# Worked example: surface energy, density of states near the Fermi level and band gap for films that contain magnesium

The table lists 14 films that contain magnesium together with their surface energy, density of states near the Fermi level and band gap. All values were calculated with PBE in VASP 6.6.1.

| crystal | crystal structure | film | surface energy (J/m²) | DOS within 0.2 eV of the Fermi level (states/eV per atom) | band gap (eV) |
|---|---|---|---|---|---|
| La6MgIn(010) | Cm | 5.6 Å | 0.794 | 1.751 | 0.000 |
| YMg(110) | CsCl type | 16.1 Å | 0.967 | 1.338 | 0.000 |
| MgZr2TiBi2(100) | Immm | 4.2 Å | 0.942 | 1.223 | 0.000 |
| LaMg(110) | CsCl type | 16.8 Å | 0.800 | 1.108 | 0.000 |
| MgMn2Ir(100) | Ama2 | 9.0 Å | 1.374 | 0.987 | 0.000 |
| MgIn5(10-10) | P-62m | 10.1 Å | 0.351 | 0.487 | 0.000 |
| MgIn(101) | P4/mmm | 13.1 Å | 0.447 | 0.471 | 0.000 |
| Mg2PdPt(010) | C2/m | 7.5 Å | 1.078 | 0.415 | 0.000 |
| Mg3ZnIn2(010) | P-62m | 14.9 Å | 0.553 | 0.405 | 0.000 |
| Mg2ZnPd(110) | Heusler | 11.4 Å | 0.887 | 0.400 | 0.000 |
| MgPd(110) | CsCl type | 6.8 Å | 1.089 | 0.393 | 0.000 |
| MgAl2Cu(001) | Cmcm | 7.1 Å | 1.300 | 0.375 | 0.000 |
| Mg4ZnPd(100) | C2/m | 15.1 Å | 0.708 | 0.314 | 0.000 |
| Mg2Sn2As3(11-20) | R3m | 6.1 Å | 0.460 | 0.264 | 0.000 |

Of all the crystals, MgMn2Ir(100) has the highest surface energy, with 1.374 J/m². At the other end stands MgIn5(10-10), with 0.351 J/m². We look for a trend between the surface energy and the density of states near the Fermi level. This table shows none. The surface energy hardly separates La6MgIn(010) from LaMg(110): 0.794 J/m² against 0.800 J/m². The density of states near the Fermi level separates them clearly: 1.751 states/eV per atom against 1.108 states/eV per atom. Of the crystals in the table, 4 contain indium. Their average surface energy is 0.536 J/m². For the remaining crystals the average is 0.961 J/m².